The Debye temperature and minimum optical phonon frequency of crystals that contain germanium

The table below gives the Debye temperature and minimum optical phonon frequency of 9 crystals that contain germanium, calculated with PET-OMAD-S in UPET. Unlike the other values, the mean atomic mass is fixed by the formula and was not calculated.

```
crystal     structure  mean atomic mass (u)  elastic Debye temperature (K)  min. optical phonon at Γ (cm⁻¹)
Ge4SnPb         I-4m2                102.74                            207                             35.7
Ge4Sn2Pb3C       Imm2                116.16                            192                             22.3
GePbTeSe          R3m                121.60                            193                             47.3
NaGe2       CdI2 type                 56.08                            228                            120.8
TaSi3Ge2C2         Cm                 54.31                            481                             69.5
MgAl2GeN4         I-4                 25.87                            750                            258.1
Zr4Pt7Ge6       Im-3m                127.43                            239                            -42.4
Si7Ge3           Imm2                 41.45                            454                             82.5
Si3GeSn2N8         Pm                 36.17                            536                             82.9
```

The values of minimum optical phonon frequency span the interval between Zr4Pt7Ge6, with -42.4 cm⁻¹, and MgAl2GeN4, with 258.1 cm⁻¹. On the whole, a higher mean atomic mass goes with a lower minimum optical phonon frequency. Compare NaGe2 with Si7Ge3: the mean atomic mass is 56.08 u for NaGe2 and 41.45 u for Si7Ge3, so higher for NaGe2, whereas the minimum optical phonon frequency of NaGe2, 120.8 cm⁻¹, is higher than that of Si7Ge3, 82.5 cm⁻¹. Frequencies listed as negative in the table are imaginary. Where they occur, the structure is not stable in the form given.